Computed mean nearest-neighbour distance, elastic constant C12 and transverse speed of sound of selected crystals that contain oxygen

The following 12 crystals that contain oxygen were calculated with MACE-MPA-0, using MACE 0.3.16. For each crystal the table shows the mean nearest-neighbour distance, elastic constant C12 and transverse speed of sound.

```
crystal             structure  mean nearest-neighbour distance (Å)  C12 (GPa)  transverse speed of sound (km/s)
TiAlO3                    R3c                                1.903     187.08                             4.375
Ga3InO6                    R3                                1.973     151.99                             3.398
Ce2CuO4                I4/mmm                                2.198     147.43                             2.776
CaMgAl4O8               F-43m                                1.962     144.75                             4.298
La4ZrHf2O12               R-3                                2.157     131.80                             3.072
CaLaAl2O6               Fm-3m                                2.053     131.66                             3.845
Ba2TaRuO6              P4/mmm                                2.178     107.75                             3.039
Mg3Hf4SnO12              Im-3                                2.111     104.68                             3.545
ZrCdO3       cubic perovskite                                2.249      93.45                             2.780
SrHf2SnO6              P4/mmm                                2.239      89.64                             3.118
BaTiO3                    R3m                                2.058      66.80                             2.921
Ga6O                     R-3m                                2.113      32.65                             2.086
```

Looking at the mean nearest-neighbour distance column, the largest value is 2.249 Å for ZrCdO3 and the smallest is 1.903 Å for TiAlO3. The transverse speed of sound and the mean nearest-neighbour distance tend to move in opposite directions here: a higher transverse speed of sound usually comes with a smaller mean nearest-neighbour distance.

The trend does not hold for SrHf2SnO6 and Ga6O. The transverse speed of sound is 3.118 km/s for SrHf2SnO6 and 2.086 km/s for Ga6O, while the mean nearest-neighbour distance is 2.239 Å and 2.113 Å respectively, so the mean nearest-neighbour distance of SrHf2SnO6 is larger. La4ZrHf2O12 is a further exception. Its transverse speed of sound is higher than that of BaTiO3 (3.072 km/s against 2.921 km/s), yet its mean nearest-neighbour distance is larger than that of BaTiO3 (2.157 Å against 2.058 Å).

Calculations of this kind do not tell us whether all of these crystals can actually be made, and some of them exist only on paper.